### Films with (001) faces: density of states near the Fermi level, work function and mean nearest-neighbour distance

This table gives calculated values of the density of states near the Fermi level, work function and mean nearest-neighbour distance for 12 films with (001) faces. The calculations used PBEsol as implemented in CP2K 2026.2.

\begin{tabular}{lrrrrr}
\hline
crystal & crystal structure & film & DOS within 0.2 eV of the Fermi level (states/eV per atom) & work function (eV) & mean nearest-neighbour distance (Å) \\
\hline
SnSb(001) & rock salt & 15.2 Å & 0.545 & 4.5 & 3.010 \\
InAg2(001) & – & 7 Å, Ag at the surface & 0.307 & 4.0 & 2.854 \\
AuSn4(001) & – & 10 Å, Sn at the surface & 0.441 & 4.3 & 2.796 \\
TaSi2(001) & Fddd & 6.5 Å & 0.853 & 4.5 & 2.593 \\
PdGe(001) & Pnma & 12.7 Å & 0.397 & 4.3 & 2.506 \\
GaIr3Ge2(001) & – & 9 Å, Ga at the surface & 0.501 & 4.5 & 2.470 \\
TiIrSi2(001) & P2\_1/m & 18.1 Å & 0.551 & 5.0 & 2.415 \\
RhSi(001) & P2\_1/c & 5.1 Å & 0.416 & 4.9 & 2.402 \\
NiGe(001) & Pnma & 11.5 Å & 0.475 & 4.2 & 2.350 \\
Ta2NbC3(001) & Immm & 4.8 Å & 0.693 & 4.4 & 2.167 \\
VB(001) & – & 9 Å, V at the surface & 0.436 & 4.1 & 1.967 \\
NiB(001) & Cmcm & 10.4 Å & 0.289 & 5.3 & 1.931 \\
\hline
\end{tabular}

There is no obvious connection here between the mean nearest-neighbour distance and the work function.